### Ionisation energy and band gap across films with (11-20) faces

We collect here the ionisation energy and band gap of 8 films with (11-20) faces. revTPSS calculations in VASP 6.6.1 provide every value. A prior relaxation with r2SCAN supplies the crystal structures for these calculations.

| crystal | crystal structure | film | ionisation energy (eV) | band gap (eV) |
|---|---|---|---|---|
| AlP(11-20) | wurtzite | 9.7 Å | 5.82 | 2.0 |
| AgHF2(11-20) | R-3m | 5.5 Å | 5.72 | 2.2 |
| MgSe(11-20) | wurtzite | 4.2 Å | 6.47 | 3.5 |
| CdSe(11-20) | wurtzite | 8.6 Å | 5.89 | 1.7 |
| LiBC(11-20) | P6_3/mmc | 5.5 Å | 4.10 | 0.9 |
| MgHgTe2(11-20) | R3m | 6.9 Å | 5.30 | 1.4 |
| Al5SbAs3P(11-20) | R3m | 4.0 Å | 5.70 | 2.0 |
| AlInSbP(11-20) | R3m | 4.3 Å | 5.36 | 1.8 |

As a rule, the crystals with the higher ionisation energy also show the larger band gap. CdSe(11-20) and Al5SbAs3P(11-20) run against this trend: CdSe(11-20) has the higher ionisation energy (5.89 eV against 5.70 eV), yet its band gap is smaller, 1.7 eV against 2.0 eV. MgSe(11-20) has the largest band gap in the table, 3.5 eV, and LiBC(11-20) the smallest, 0.9 eV.